The table below lists the distance to the site's neighbours, maximum atomic spin moment, change in volume per atom and substitution energy of 8 gadolinium-doped crystals, all of which were calculated with PBEsol in the unnamed code.

| crystal | crystal structure | defect | mean distance to neighbours (Å) | max. spin moment of an atom (μB) | change in volume (%) | substitution energy (eV) |
|---|---|---|---|---|---|---|
| Ta | bcc | Gd-doped, cell of 32 atoms | 2.921 | 6.97 | 1.2 | 1.7 |
| HfO2 | P4_2/nmc | Gd-doped, cell of 24 atoms | 2.290 | 6.68 | 2.2 | 2.4 |
| MoN | P6_3/mmc | Gd-doped, cell of 32 atoms | 2.312 | 6.62 | 2.3 | -1.0 |
| Rh | fcc | Gd-doped, cell of 27 atoms | 2.730 | 6.83 | 2.5 | -0.4 |
| TiN | rock salt | Gd-doped, cell of 32 atoms | 2.240 | 6.60 | 3.5 | 2.0 |
| WSi2 | I4/mmm | Gd-doped, cell of 27 atoms | 2.717 | 6.92 | 3.8 | 2.4 |
| SrTiO3 | I4/mcm | Gd-doped, cell of 40 atoms | 2.151 | 6.49 | 3.9 | 3.3 |
| BaTiO3 | Amm2 | Gd-doped, cell of 40 atoms | 2.197 | 6.60 | 4.6 | 2.4 |

Within the table, Gd-doped SrTiO3 has the highest substitution energy, at 3.3 eV, while Gd-doped MoN has the lowest, at -1.0 eV. A general tendency emerges from the data, in that a smaller distance to the site's neighbours is usually found in crystals with a higher substitution energy.

One pair that departs from this trend is Gd-doped Ta and Gd-doped MoN. Although the substitution energy of Gd-doped Ta is higher (1.7 eV compared with -1.0 eV), its distance to the site's neighbours of 2.921 Å is larger than the 2.312 Å found for Gd-doped MoN. The mean substitution energy amounts to 2.7 eV among the 3 crystals that contain oxygen and to 0.9 eV among the remaining ones.

All defects considered are neutral, with energies given for atoms exchanged with the pure elements.